**Gap between filled and empty levels, outward shift of the neighbours and maximum shift of a host atom of point defects in crystals that contain tungsten**

Calculations with rev-vdW-DF2 in Quantum ESPRESSO 7.5 gave the gap between filled and empty levels, outward shift of the neighbours and maximum shift of a host atom of the 6 point defects in crystals that contain tungsten listed here.

| crystal | crystal structure | defect | gap between filled and empty levels (eV) | mean outward shift of neighbours (Å) | max. shift of a host atom (Å) |
|---|---|---|---|---|---|
| WMoTe2Se2 | P-6m2 | Mo-on-W antisite, cell of 24 atoms | 0.6 | 0.0 | 0.01 |
| W2Se3S | P3m1 | S-on-Se antisite (site 2 of 3), cell of 24 atoms | 0.9 | 0.0 | 0.02 |
| W3MoSe3S5 | Pm | S-on-Se antisite (next to 3 W), cell of 24 atoms | 0.9 | 0.0 | 0.03 |
| WSeS | P-6m2 | S-on-W antisite (next to 6 S), cell of 24 atoms | 0.2 | 0.0 | 0.07 |
| WO2 | P6_3/mmc | W vacancy, cell of 23 atoms | 0.0 | 0.1 | 0.12 |
| WMoSe4 | P-6m2 | W-on-Se antisite (next to 3 W), cell of 24 atoms | 0.0 | -0.2 | 0.16 |

The 3 crystals that contain sulfur had a mean gap between filled and empty levels of 0.7 eV, the others a mean of 0.2 eV. Crystals with a larger maximum shift of a host atom tended to have a smaller gap between filled and empty levels. The tendency did not hold for the S-on-Se antisite in W3MoSe3S5 and the Mo-on-W antisite in WMoTe2Se2. With a larger maximum shift of a host atom (0.03 Å against 0.01 Å), the S-on-Se antisite in W3MoSe3S5 nevertheless had the larger gap between filled and empty levels of the two (0.9 eV against 0.6 eV).